# Maximum zone-centre phonon frequency without LO shift, longitudinal speed of sound and mean nearest-neighbour distance for a set of crystals of space group C2/m that contain palladium

Using MACE-MPA-0 in MACE, I worked out the maximum zone-centre phonon frequency without LO shift, longitudinal speed of sound and mean nearest-neighbour distance for 8 crystals of space group C2/m that contain palladium, and these calculated values make up the table below. Whether each of these crystals can be made is not something this type of calculation can show, and some of them exist only on paper.

| crystal | max. phonon at Γ, no LO shift (cm⁻¹) | longitudinal speed of sound (km/s) | mean nearest-neighbour distance (Å) |
|---|---|---|---|
| Co5Pd2 | 240 | 5.5 | 2.4833 |
| HgPd2Pt | 178 | 3.7 | 2.8156 |
| Co6Pd | 231 | 5.8 | 2.4742 |
| Fe4NiPd2Pt | 247 | 5.1 | 2.6360 |
| Pd2Pt3 | 186 | 4.1 | 2.7865 |
| Fe2CoNi4Pd | 289 | 6.0 | 2.5482 |
| Fe3Pd | 208 | 4.5 | 2.5749 |
| Co2NiPdSi8 | 352 | 6.6 | 2.3285 |

In most cases a higher longitudinal speed of sound goes with a smaller mean nearest-neighbour distance. One exception concerns Fe4NiPd2Pt and Fe3Pd. The longitudinal speed of sound is higher for Fe4NiPd2Pt (5.1 km/s) than for Fe3Pd (4.5 km/s), while the mean nearest-neighbour distance of Fe4NiPd2Pt, at 2.6360 Å, is larger than that of Fe3Pd, at 2.5749 Å. Looking at the longitudinal speed of sound, the two ends of the range are Co2NiPdSi8 at 6.6 km/s and HgPd2Pt at 3.7 km/s. For the 4 crystals that contain cobalt, the average longitudinal speed of sound comes to 6.0 km/s, against 4.3 km/s for the remaining crystals.